We calculated the bulk modulus, shear modulus and maximum zone-centre phonon frequency without LO shift of 9 crystals of 5 elements with rVV10. The calculations were run in the unnamed code, and the results are collected in the table below.

```
crystal,bulk modulus (GPa),shear modulus (GPa),"max. phonon at Γ, no LO shift (cm⁻¹)"
Te2H3C4NO,14.3,7,3055
HgH4C3I2N,12.3,5,3066
PH2C8OF3,16.4,6,3154
H2C9S2I2N2,17.5,7,3105
H3Se2C4NO,15.1,6,3059
H2C9S2Br2N2,18.7,8,3102
H2SeC6S2I2,17.6,9,3133
NiH12C12N2Cl4,20.8,6,3159
TeH2C6S2I2,15.2,6,3131
```

Broadly, the bulk modulus follows the maximum zone-centre phonon frequency without LO shift: a higher maximum zone-centre phonon frequency without LO shift mostly goes with a higher bulk modulus. PH2C8OF3 and H2C9S2Br2N2 show an exception. The maximum zone-centre phonon frequency without LO shift is higher for PH2C8OF3 (3154 cm⁻¹, against 3102 cm⁻¹ for H2C9S2Br2N2), yet the bulk modulus of PH2C8OF3 is lower: 16.4 GPa against 18.7 GPa. Of the crystals listed, NiH12C12N2Cl4 has the highest bulk modulus, at 20.8 GPa, and HgH4C3I2N has the lowest bulk modulus, at 12.3 GPa.